The mean nearest-neighbour distance and effective electron mass given here for 11 crystals of four elements are results of optB88-vdW calculations run in SIESTA 5.4.2.

```
crystal     structure  mean nearest-neighbour distance (Å)  electron mass (mₑ)
Bi2TeSeS           Pm                               2.9422               0.152
Bi4TeSe2S3       P2/m                               2.8831               0.156
Mg2InCuS4       I-42m                               2.4038               0.198
AlAg2BS4          I-4                               2.1643               0.222
RbYCdN2          P222                               2.4941               0.311
Ba2ZrPbO6        I4/m                               2.2572               0.345
LuYAl2O6        P-3m1                               1.9504               0.394
ZrTiSe3S3          Pm                               2.4421               0.502
SrHfAl2O6         R32                               1.9728               0.677
CaTi2SnO6        P4mm                               1.9871               0.829
MgCdHF3          Cmcm                               1.9054               0.994
```

The effective electron mass tends to fall as the mean nearest-neighbour distance rises across the table. An exception appears when ZrTiSe3S3 is compared with AlAg2BS4. With a mean nearest-neighbour distance of 2.4421 Å against 2.1643 Å, ZrTiSe3S3 has the larger mean nearest-neighbour distance, while its effective electron mass (0.502 mₑ) is larger than that of AlAg2BS4 (0.222 mₑ). The mean nearest-neighbour distance ranges from 1.9054 Å for MgCdHF3 to 2.9422 Å for Bi2TeSeS. LuYAl2O6 and CaTi2SnO6 have nearly the same mean nearest-neighbour distance (1.9504 Å and 1.9871 Å) but clearly different effective electron masses (0.394 mₑ and 0.829 mₑ).